**Values of mean nearest-neighbour distance and density across crystals of space group P4mm that contain oxygen**

What follows are 7 crystals of space group P4mm that contain oxygen with their mean nearest-neighbour distance and density. Every value comes from our own r2SCAN calculations in GPAW 26.7.0.

| crystal | mean nearest-neighbour distance (Å) | density (g/cm³) |
|---|---|---|
| MgTiO3 | 1.88 | 3.2 |
| NaTi2BiO6 | 1.95 | 5.6 |
| Ti2SnPbO6 | 1.96 | 6.4 |
| LiSnO3 | 2.03 | 4.4 |
| CaTiPb2O6 | 2.06 | 7.1 |
| NbSnPb2O6 | 2.08 | 8.3 |
| ZrSnPb2O6 | 2.13 | 8.5 |

If you sort by mean nearest-neighbour distance, you will see the density climb along with it for most of the crystals, though not for every one. An exception to watch for is LiSnO3. Its mean nearest-neighbour distance of 2.03 Å is above the 1.95 Å of NaTi2BiO6, and still its density (4.4 g/cm³) is lower than that of NaTi2BiO6 (5.6 g/cm³).

If we take only the 4 crystals that contain lead, the density averages 7.6 g/cm³. Over the remaining crystals it averages 4.4 g/cm³. Of all the entries, ZrSnPb2O6 has the highest density, at 8.5 g/cm³, and MgTiO3 has the lowest, at 3.2 g/cm³.